The table below lists the Young's modulus, elastic constant C13, volume per atom and elastic constant C11 of 14 crystals that contain silicon, as calculated with PET-MAD-S 1.6 in UPET 0.3.1.

| crystal | Young's modulus (GPa) | C13 (GPa) | volume per atom (Å³) | C11 (GPa) |
|---|---|---|---|---|
| SiSn3Pb (R3m) | 49.82 | 26.47 | 33.3 | 70 |
| LaYSi (I4/mmm) | 73.21 | 45.84 | 27.8 | 104 |
| Si3Ge5Pb2 (R3m) | 75.92 | 36.43 | 25.4 | 101 |
| Si3GeSn2 (I-4m2) | 89.34 | 47.73 | 25.3 | 113 |
| Si3Ge5Pb2 (I-4m2) | 80.79 | 44.68 | 25.2 | 108 |
| Si3Ge5Sn2 (I-4m2) | 90.85 | 46.63 | 24.1 | 119 |
| Y3SiGeF (P-4m2) | 43.39 | 59.72 | 23.7 | 93 |
| Si11Ge (P3m1) | 135.74 | 36.17 | 20.4 | 165 |
| Zr10AlGaSi6 (P-31m) | 187.62 | 63.51 | 18.5 | 234 |
| HfSiSe (P4/nmm) | 145.72 | 64.84 | 18.5 | 229 |
| HfMoSiN (R3m) | 201.15 | 184.62 | 13.7 | 249 |
| MoSiC2 (P-4m2) | 153.32 | 169.72 | 11.7 | 273 |
| Ti4SiC3 (P6_3/mmc) | 327.40 | 112.80 | 11.6 | 353 |
| TiSi5N8 (I-4) | 281.99 | 188.52 | 10.1 | 325 |

The values of volume per atom are bounded by those of SiSn3Pb and TiSi5N8, at 33.3 Å³ and 10.1 Å³ respectively. Where the volume per atom is larger, the elastic constant C11 is usually lower. This does not hold for Si3GeSn2 and Y3SiGeF. The volume per atom is 25.3 Å³ for Si3GeSn2 and 23.7 Å³ for Y3SiGeF, while the elastic constant C11 is 113 GPa and 93 GPa, so the elastic constant C11 of Si3GeSn2 is higher. A distinction can be drawn between the 3 crystals that contain lead, with a mean volume per atom of 28.0 Å³, and the rest, with 18.7 Å³. The present calculations do not address whether all of these crystals can be made. Certain of them exist only on paper.